Ionisation energy and electron affinity for a set of films with (010) faces

The table below lists the ionisation energy and electron affinity of 12 films with (010) faces, all of which were calculated with PBE in CP2K. The structures used here were relaxed beforehand with PBEsol.

```json
[
  {"crystal": "Ag2O3(010)", "crystal structure": "Fdd2", "film": "9.6 Å", "ionisation energy (eV)": 6.8, "electron affinity (eV)": 6.673},
  {"crystal": "SnSiO4(010)", "crystal structure": "Cmmm", "film": "6.4 Å", "ionisation energy (eV)": 7.5, "electron affinity (eV)": 5.760},
  {"crystal": "Ge2SiN4(010)", "crystal structure": "P2_1/m", "film": "4.5 Å", "ionisation energy (eV)": 6.0, "electron affinity (eV)": 5.458},
  {"crystal": "TiO2(010)", "crystal structure": "Pbca", "film": "4.6 Å", "ionisation energy (eV)": 8.2, "electron affinity (eV)": 4.799},
  {"crystal": "RuTe2(010)", "crystal structure": "Pnnm", "film": "12.8 Å", "ionisation energy (eV)": 4.6, "electron affinity (eV)": 4.550},
  {"crystal": "ZnSb(010)", "crystal structure": "Pbca", "film": "7.7 Å", "ionisation energy (eV)": 4.4, "electron affinity (eV)": 3.884},
  {"crystal": "ScIn2Cu3O6(010)", "crystal structure": "C2/m", "film": "4.9 Å", "ionisation energy (eV)": 4.5, "electron affinity (eV)": 3.838},
  {"crystal": "Zn2SiO4(010)", "crystal structure": "Pbam", "film": "4.7 Å", "ionisation energy (eV)": 5.2, "electron affinity (eV)": 3.435},
  {"crystal": "Y2Sc3N5(010)", "crystal structure": "Immm", "film": "9.3 Å", "ionisation energy (eV)": 3.3, "electron affinity (eV)": 3.146},
  {"crystal": "SrCaSn(010)", "crystal structure": "Pnma", "film": "10.3 Å", "ionisation energy (eV)": 3.0, "electron affinity (eV)": 2.719},
  {"crystal": "BaSeO3(010)", "crystal structure": "P2_1/m", "film": "11.3 Å", "ionisation energy (eV)": 6.1, "electron affinity (eV)": 2.601},
  {"crystal": "BaSr4O5(010)", "crystal structure": "Immm", "film": "7.8 Å", "ionisation energy (eV)": 3.3, "electron affinity (eV)": 1.110}
]
```

The table suggests that a higher ionisation energy goes, more often than not, with a larger electron affinity. The comparison between BaSeO3(010) and ZnSb(010) runs the other way. Although the ionisation energy of BaSeO3(010) is higher, at 6.1 eV against 4.4 eV, its electron affinity is smaller, at 2.601 eV against 3.884 eV. Of all the entries, Ag2O3(010) shows the largest electron affinity, namely 6.673 eV, and BaSr4O5(010) the smallest, namely 1.110 eV.